We calculate the mean nearest-neighbour distance, band gap and formation energy of 11 crystals that contain zinc with AM05, using Quantum ESPRESSO, and collect the results in the table below.

| crystal | structure | mean nearest-neighbour distance (Å) | band gap (eV) | formation energy (eV/atom) |
|---|---|---|---|---|
| Zn3SbAs | Pm-3m | 2.581 | 0.0 | 0.4408 |
| ZnGa3 | Cu3Au type | 2.860 | 0.0 | 0.0314 |
| ZnAg3 | Cu3Au type | 2.824 | 0.0 | −0.0406 |
| ZnAu | R-3m | 2.726 | 0.0 | −0.1412 |
| NaZnAs | half-Heusler | 2.705 | 0.0 | −0.2095 |
| ZnAu | CsCl type | 2.703 | 0.0 | −0.2211 |
| ZnHgTeSe | R3m | 2.600 | 0.0 | −0.2894 |
| ZnPbSeS | P4/mmm | 2.794 | 0.0 | −0.3029 |
| CaZn2O3 | I-4m2 | 2.029 | 1.5 | −1.7927 |
| MgZnO2 | R-3m | 2.115 | 2.5 | −1.9550 |
| KZnF3 | cubic perovskite | 2.210 | 3.6 | −2.4616 |

The table shows a tendency for the band gap to decrease as the mean nearest-neighbour distance increases. A case that does not fit is the comparison of KZnF3 (mean nearest-neighbour distance 2.210 Å, band gap 3.6 eV) with CaZn2O3 (mean nearest-neighbour distance 2.029 Å, band gap 1.5 eV), where the larger mean nearest-neighbour distance is accompanied by a larger band gap. ZnGa3 has the largest mean nearest-neighbour distance in the table (2.860 Å), and CaZn2O3 has the smallest mean nearest-neighbour distance (2.029 Å).